### Surface energy and maximum atomic spin moment computed for films that contain oxygen

Listed below are 10 films that contain oxygen together with their surface energy and maximum atomic spin moment. All values were obtained from PBEsol calculations performed in the unnamed code.

```
crystal	crystal structure	film	surface energy (J/m²)	max. spin moment of an atom (μB)
Sr2FeCuSO3(100)	P4/nmm	3.8 Å	0.8	3.48
Sr2FeO3(010)	Immm	7.6 Å	1.0	2.93
Sr3Fe2O5(010)	Immm	5.7 Å	1.1	2.85
Ba2FeBiO6(110)	Fm-3m	5.8 Å	0.6	1.98
VInO3(001)	Pnma	10.4 Å	0.9	1.19
NbNiO4(001)	P2/c	7.5 Å	1.2	0.69
CuWO4(010)	P2/c	11.0 Å	0.9	0.64
Zn2CuAs2O8(001)	P-1	6.3 Å	0.3	0.59
Nb2Cu3O8(001)	P-1	17.3 Å	0.9	0.57
Sr2NbRuO6(100)	I4/m	5.6 Å	1.1	0.47
```

Within the table, the maximum atomic spin moment is largest for Sr2FeCuSO3(100), at 3.48 μB, and smallest for Sr2NbRuO6(100), at 0.47 μB. The values of the surface energy and of the maximum atomic spin moment appear unrelated across these crystals.